### Computed maximum atomic spin moment and maximum gap near the Fermi level for hafnium vacancies

The table covers 6 hafnium vacancies. Their maximum atomic spin moment and maximum gap near the Fermi level were obtained from calculations with HSE06@PBE in GPAW. All calculations start from structures previously relaxed with PBEsol.

\begin{tabular}{lrrrr}
\hline
crystal & crystal structure & defect & max. spin moment of an atom (μB) & max. gap near the Fermi level (eV) \\
\hline
ZrHfN2F2 & P-4m2 & Hf vacancy, cell of 23 atoms & 0.166 & 1.97 \\
Cs2HfCl6 & Fm-3m & Hf vacancy, cell of 35 atoms & 0.393 & 2.60 \\
HfSiO4 & F-43m & Hf vacancy, cell of 23 atoms & 0.475 & 3.06 \\
ZrHfO4 & P-4m2 & Hf vacancy, cell of 23 atoms & 0.409 & 3.21 \\
ZrHf3O8 & P-42m & Hf vacancy (site 2 of 2), cell of 23 atoms & 0.407 & 3.31 \\
HfO2 & I4\_1/amd & Hf vacancy, cell of 29 atoms & 0.376 & 4.12 \\
\hline
\end{tabular}

In this set, knowing the maximum atomic spin moment gives no useful indication of the maximum gap near the Fermi level.